# Tin-doped crystals: distance to the site's neighbours, substitution energy and maximum gap near the Fermi level

The table lists the distance to the site's neighbours, substitution energy and maximum gap near the Fermi level of 11 tin-doped crystals. All values were calculated with PBE in Quantum ESPRESSO 7.5.

| crystal | crystal structure | defect | mean distance to neighbours (Å) | substitution energy (eV) | max. gap near the Fermi level (eV) |
|---|---|---|---|---|---|
| AlInP2 | R3m | Sn-doped, cell of 28 atoms | 2.5763 | 1.16 | 1.201 |
| GaInP2 | P-4m2 | Sn-doped, cell of 32 atoms | 2.5650 | 1.18 | 0.654 |
| BiFeO3 | R3c | Sn-doped, cell of 30 atoms | 2.1616 | 0.10 | 0.596 |
| Tl3AsO4 | P6_3 | Sn-doped, cell of 32 atoms | 1.9842 | 1.85 | 2.467 |
| Al3GaIn2N6 | Cm | Sn-doped, cell of 36 atoms | 2.1003 | 4.14 | 1.094 |
| GaInO3 | R-3 | Sn-doped, cell of 40 atoms | 2.1057 | 1.22 | 1.268 |
| Zn2CdO3 | P3m1 | Sn-doped, cell of 24 atoms | 2.1602 | -0.48 | 0.410 |
| AlF3 | Cmcm | Sn-doped, cell of 24 atoms | 2.1401 | 6.29 | 3.509 |
| Li2TaNbO6 | R3 | Sn-doped, cell of 40 atoms | 2.0774 | 6.25 | 3.461 |
| BaTiO3 | R3m | Sn-doped, cell of 35 atoms | 2.0754 | 4.75 | 2.653 |
| Al3GaSb2P2 | P-4m2 | Sn-doped, cell of 32 atoms | 2.6341 | 2.06 | 0.598 |

- Of all entries, Sn-doped AlF3 shows the largest maximum gap near the Fermi level, 3.509 eV. At the other end is Sn-doped Zn2CdO3, with 0.410 eV.
- A higher substitution energy usually goes with a larger maximum gap near the Fermi level in this table.
- Sn-doped Al3GaSb2P2 goes against this. Its substitution energy is higher than that of Sn-doped AlInP2 (2.06 eV against 1.16 eV). Yet its maximum gap near the Fermi level is smaller (0.598 eV against 1.201 eV).
- Likewise, Sn-doped Al3GaIn2N6 does not follow the tendency when set against Sn-doped Tl3AsO4. Its substitution energy is 4.14 eV, while Sn-doped Tl3AsO4 has 1.85 eV. So Sn-doped Al3GaIn2N6 has the higher substitution energy. Its maximum gap near the Fermi level of 1.094 eV is still smaller than the 2.467 eV of Sn-doped Tl3AsO4.
- Among the 4 crystals that contain gallium, the mean maximum gap near the Fermi level is 0.903 eV. Among the others it is 2.042 eV.